# Calculated volume per atom and density for crystals that contain scandium

I calculated the volume per atom and density of 19 crystals that contain scandium with PET-OMAD-S in UPET 0.3.1, and the results are in the table below. Unlike the other columns, the mean atomic mass was not calculated but taken from the formula.

```
crystal             mean atomic mass (u)  volume per atom (Å³)  density (g/cm³)
Na2ScBiSb (P4/nmm)                 84.34                30.043              4.7
Sc4Te3Se3 (C2)                     79.95                25.275              5.3
Sc3TlB (Pm-3m)                     70.01                19.816              5.9
Sc2Al5Rh (I4/mmm)                  40.97                16.281              4.2
ScVAlAs (Pmn2_1)                   49.45                16.260              5.1
ScN (zinc blende)                  29.48                14.165              3.5
Sc3Ga3In2N8 (Pm)                   42.86                13.358              5.3
LaSc3InN5 (Imm2)                   45.86                12.803              5.9
YScInN3 (Cmmm)                     48.45                12.777              6.3
ScAlGaInN4 (P1)                    39.06                12.725              5.1
YSc4InN6 (C2/m)                    38.97                11.912              5.4
YSc4N5 (I4/mmm)                    33.88                11.837              4.8
YSc4Ga2InN8 (C222)                 39.69                11.419              5.8
ScAl3N4 (Pm)                       22.74                11.313              3.3
ScCuW2O8 (C2/c)                    50.35                11.250              7.4
ScAlMgO4 (R3m)                     22.89                10.764              3.5
ScAlInN3 (P-3m1)                   38.13                10.647              5.9
ScAlO3 (R32)                       23.99                10.041              4.0
ScTi2N3 (Immm)                     30.45                 9.797              5.2
```

Of all the crystals here, Na2ScBiSb has the largest volume per atom (30.043 Å³), while ScTi2N3 has the smallest (9.797 Å³). Crystals with a higher mean atomic mass mostly have a larger volume per atom as well. Compare ScCuW2O8 and ScN: the mean atomic mass is higher for ScCuW2O8 (50.35 u, against 29.48 u), but the volume per atom is smaller (11.250 Å³, against 14.165 Å³). If you separate the 11 crystals that contain nitrogen from the others, the mean volume per atom comes to 12.068 Å³ for them and 17.466 Å³ for the rest.